How films with (10-10) faces compare: electron affinity, ionisation energy and minimum direct gap

This table covers 12 films with (10-10) faces. Its columns show the electron affinity, ionisation energy and minimum direct gap. Each value is the result of a calculation with PW91, done in GPAW. Before these calculations, the structures had been relaxed with PBEsol.

| crystal | crystal structure | film | electron affinity (eV) | ionisation energy (eV) | minimum direct gap (eV) |
|---|---|---|---|---|---|
| AlIn5N6(10-10) | P31m | 5.2 Å | 4.7 | 5.015 | 0.319 |
| NaSrAs(10-10) | P-62m | 13.5 Å | 2.3 | 2.791 | 0.492 |
| GaSb(10-10) | wurtzite | 14.9 Å | 4.0 | 4.465 | 0.580 |
| Al2Ga3InSb6(10-10) | P31m | 19.7 Å | 3.8 | 4.446 | 0.640 |
| InSb(10-10) | wurtzite | 12.0 Å | 3.8 | 4.418 | 0.641 |
| ZnO(10-10) | wurtzite | 8.4 Å | 4.9 | 5.942 | 1.078 |
| Ga5InN6(10-10) | P31m | 14.6 Å | 4.5 | 6.060 | 1.566 |
| Al5GaN6(10-10) | P31m | 14.1 Å | 2.9 | 5.905 | 3.007 |
| MgO(10-10) | wurtzite | 14.3 Å | 2.5 | 5.466 | 3.100 |
| SiO2(10-10) | P3_121 | 10.0 Å | 4.1 | 8.018 | 3.951 |
| BeO(10-10) | wurtzite | 11.7 Å | 1.4 | 7.103 | 5.770 |
| LuF3(10-10) | P-3m1 | 16.5 Å | 2.0 | 8.515 | 6.618 |

At the top for minimum direct gap stands LuF3(10-10), with 6.618 eV. At the bottom stands AlIn5N6(10-10), with 0.319 eV. There is a clear trend. A larger minimum direct gap tends to come with a higher ionisation energy. A few crystals may break it. Not every crystal fits. InSb(10-10) has a larger minimum direct gap than AlIn5N6(10-10), 0.641 eV against 0.319 eV. Yet its ionisation energy is lower, 4.418 eV against 5.015 eV. The same happens with MgO(10-10) and ZnO(10-10). Of the two, MgO(10-10) has the larger minimum direct gap (3.100 eV against 1.078 eV). Its ionisation energy, though, is lower: 5.466 eV against 5.942 eV.